For 8 point defects in crystals that contain palladium, the density of states near the Fermi level and substitution energy were calculated in Quantum ESPRESSO with PBE, and the table collects the results.

| crystal | crystal structure | defect | DOS within 0.4 eV of the Fermi level (states/eV per atom) | substitution energy (eV) |
|---|---|---|---|---|
| PdSe2 | Pa-3 | I-doped, cell of 24 atoms | 0.581 | 0.743 |
| PdRuSi4 | R-3m | Ge-doped, cell of 24 atoms | 0.367 | 0.402 |
| Al3Pd2 | P-3m1 | Pt-doped, cell of 30 atoms | 0.242 | -0.564 |
| LiCuPd2 | Heusler | In-doped, cell of 32 atoms | 0.356 | -0.646 |
| Pd2Ir | CdI2 type | Cu-doped, cell of 27 atoms | 1.481 | -0.172 |
| PdSe | NiAs type | Cu-doped, cell of 36 atoms | 0.563 | 0.368 |
| Ni3Pd3Si2Ge | P-6 | As-doped, cell of 27 atoms | 0.262 | 0.885 |
| CdPd5Se | P4/mmm | Mg-doped, cell of 28 atoms | 0.377 | -0.942 |

The lowest density of states near the Fermi level in the table belonged to Pt-doped Al3Pd2 (0.242 states/eV per atom), the highest to Cu-doped Pd2Ir (1.481 states/eV per atom). We saw no clear link between the density of states near the Fermi level and the substitution energy of these crystals.